The table lists the calculated mean nearest-neighbour distance and surface energy of 8 films that contain indium. All values were obtained with PET-MAD-S 1.6 in UPET 0.3.1.

| crystal | crystal structure | film | mean nearest-neighbour distance (Å) | surface energy (J/m²) |
|---|---|---|---|---|
| In2Sn(010) | C2/m | 5.0 Å | 3.1997 | 0.393 |
| Ga3In2As5(11-20) | R3m | 8.2 Å | 2.4925 | 0.576 |
| In2O3(10-11) | R-3c | 6.9 Å | 2.0973 | 1.112 |
| GaInBAs3(11-20) | P3m1 | 5.9 Å | 2.2698 | 0.489 |
| In2SbP(11-20) | P3m1 | 4.4 Å | 2.5689 | 0.390 |
| ScInN2(110) | P4/mmm | 9.1 Å | 2.2307 | 1.120 |
| Ga2InAs3(11-20) | P3m1 | 8.2 Å | 2.4692 | 0.582 |
| In2CuPS2(100) | I-4m2 | 6.0 Å | 2.3862 | 0.716 |

The surface energy ranges from 0.390 J/m² for In2SbP(11-20) to 1.120 J/m² for ScInN2(110). In general, a larger mean nearest-neighbour distance is accompanied by a lower surface energy. An exception to this trend is Ga2InAs3(11-20): its mean nearest-neighbour distance is larger than that of GaInBAs3(11-20) (2.4692 Å vs 2.2698 Å), yet its surface energy is higher (0.582 J/m² vs 0.489 J/m²). Although the mean nearest-neighbour distances of GaInBAs3(11-20) and ScInN2(110) are almost equal, at 2.2698 Å and 2.2307 Å, their surface energies are clearly different, at 0.489 J/m² and 1.120 J/m².